This section collects the band gap, ionisation energy and electron affinity of 10 films that contain oxygen. Every value was obtained from PW91 calculations carried out in VASP 6.6.1. The crystal structures were not relaxed with the method used for the properties but, in a preceding step, with PBEsol.

```
crystal,crystal structure,film,band gap (eV),ionisation energy (eV),electron affinity (eV)
MgZr2O5(001),Cmcm,5.2 Å,3.5,5.490,2.01
LiAlO2(001),P4_12_12,7.8 Å,3.8,6.352,2.56
Sc2O3(0001),P-3m1,5.5 Å,4.0,7.123,3.15
HfSiO4(110),I4_1/amd,11.6 Å,4.6,7.971,3.35
Ta2O5(010),Cmmm,6.5 Å,2.0,5.654,3.69
AlAgO2(11-20),P6_3/mmc,7.2 Å,1.6,5.244,3.69
Na2TaNbO6(11-20),R-3,11.0 Å,2.8,6.558,3.77
SiO2(001),P4_12_12,8.8 Å,3.7,8.137,4.45
ZnO(10-10),wurtzite,8.4 Å,1.1,5.826,4.77
TiO2(001),I4_1/amd,21.5 Å,1.4,6.248,4.86
```

The two ends of the range in band gap are marked by HfSiO4(110), with 4.6 eV, and by ZnO(10-10), with 1.1 eV. In these crystals, a larger band gap generally goes along with a smaller electron affinity. The trend does not hold for every pair. For HfSiO4(110) the band gap is 4.6 eV, larger than the 3.5 eV of MgZr2O5(001), but the electron affinity of HfSiO4(110) is 3.35 eV, which is larger than the 2.01 eV found for MgZr2O5(001). Likewise, SiO2(001) does not follow the tendency when set beside Ta2O5(010). Its band gap of 3.7 eV is larger than the 2.0 eV of Ta2O5(010), while its electron affinity, at 4.45 eV, is larger than the 3.69 eV of Ta2O5(010).